Listed below are the net spin moment per atom and density of states near the Fermi level of 9 crystals of two elements, as obtained from calculations at the PBE+D3(BJ) level with the unnamed code.

```
crystal,structure,net moment per atom (μB),DOS within 0.2 eV of the Fermi level (states/eV per atom)
AgRu3,Cu3Au type,0.43,1.385
CuCl2,CdI2 type,0.33,1.188
FeSe2,CdI2 type,0.48,0.993
CoS,P4/nmm,0.20,0.809
TiBr3,R-3,0.25,0.716
TiCl3,R-3,0.25,0.666
MnS,P4/nmm,0.62,0.627
FeSe2,P6_3/mmc,0.61,0.547
VS2,Imma,0.33,0.345
```

Within this set, the net spin moment per atom offers no reliable guide to the density of states near the Fermi level. Of the crystals in the table, 3 contain sulfur. Their density of states near the Fermi level averages 0.594 states/eV per atom, against 0.916 states/eV per atom for the others. The density of states near the Fermi level ranges from 0.345 states/eV per atom for VS2 to 1.385 states/eV per atom for AgRu3.